**Computed volume per atom and transverse speed of sound for a set of crystals that contain copper**

The following table gives 10 crystals that contain copper together with their volume per atom and transverse speed of sound, as obtained from SevenNet-0 calculations run in SevenNet.

\begin{tabular}{lrr}
\hline
crystal & volume per atom (Å³) & transverse speed of sound (km/s) \\
\hline
CuSbSO (R3m) & 18.6 & 1.260 \\
CuPb3Te2Se2 (Pm) & 31.2 & 1.373 \\
NiCuPt2 (P-6m2) & 13.9 & 1.886 \\
CdCuW2O8 (P2) & 12.6 & 2.006 \\
Zr3Ga2Cu4 (P-62m) & 16.2 & 2.138 \\
NiCu3 (Cu3Au type) & 11.6 & 2.159 \\
Co2CuPd (P4mm) & 12.3 & 2.316 \\
Zn4CuO5 (I-4m2) & 12.3 & 2.333 \\
Cu4SiSnO8 (C2/m) & 10.9 & 2.458 \\
Ni5Cu3 (R-3m) & 11.1 & 2.632 \\
\hline
\end{tabular}

If you sort the table by transverse speed of sound, you will find that a higher transverse speed of sound generally means a smaller volume per atom. Zn4CuO5 and NiCu3 are an example that does not fit. Although the transverse speed of sound of Zn4CuO5 is higher (2.333 km/s, versus 2.159 km/s for NiCu3), its volume per atom is larger (12.3 Å³, versus 11.6 Å³). The volume per atom ranges from 10.9 Å³ for Cu4SiSnO8 up to 31.2 Å³ for CuPb3Te2Se2.